## The minimum optical phonon frequency, bulk modulus, Young's modulus and elastic constant C13 of crystals that contain arsenic

Below, 15 crystals that contain arsenic are compared by their minimum optical phonon frequency, bulk modulus, Young's modulus and elastic constant C13, each calculated with PET-OMat-S as implemented in UPET.

```
crystal       structure  min. optical phonon at Γ (cm⁻¹)  bulk modulus (GPa)  Young's modulus (GPa)  C13 (GPa)
SrAs2O6           P-31m                           115.29                 110                 143.29       48.7
NiRhBiAs           P3m1                            91.83                 114                  62.19      104.9
CuGeAsSe            R3m                            53.06                  60                  70.48       34.5
Ga2BSbAs2          P3m1                            52.63                  68                 111.30       30.1
Ga5SbAs2P2        I-4m2                            52.35                  60                  95.66       42.1
Al3CuAs2Te2       P-4m2                            52.02                  58                  78.66       44.0
ScZnAsSe            R3m                            38.56                  51                  34.03       40.3
In5As2N3          I-4m2                            37.21                  79                  74.23       68.5
Al2Ga3Sb2As3        R3m                            37.16                  54                  81.04       27.3
GaIn3SbAs3          R3m                            33.59                  47                  65.74       24.0
Al2In2SbAs3         R3m                            31.82                  51                  66.07       30.1
AlIn2SbAs4         P3m1                            31.59                  44                  30.88       26.4
In7As3P4            R3m                            27.25                  53                  73.28       27.5
Al2In3Sb4As         R3m                            25.88                  42                  54.84       23.1
Ba2InAsO6        P4/mmm                          -354.49                 111                 168.94       60.6
```

The bulk modulus and the elastic constant C13 tend to rise together, with a higher bulk modulus generally accompanied by a higher elastic constant C13. Still, there are departures from the trend, such as Ga2BSbAs2 and Al3CuAs2Te2. Here Ga2BSbAs2 has the higher bulk modulus, at 68 GPa against 58 GPa, while its elastic constant C13 is lower, at 30.1 GPa against 44.0 GPa. Among these crystals, NiRhBiAs has the highest elastic constant C13 at 104.9 GPa, while Al2In3Sb4As has the lowest at 23.1 GPa. Readers scanning the phonon table should treat any negative frequency as an imaginary one. Its presence shows that the structure cannot stay stable in this form.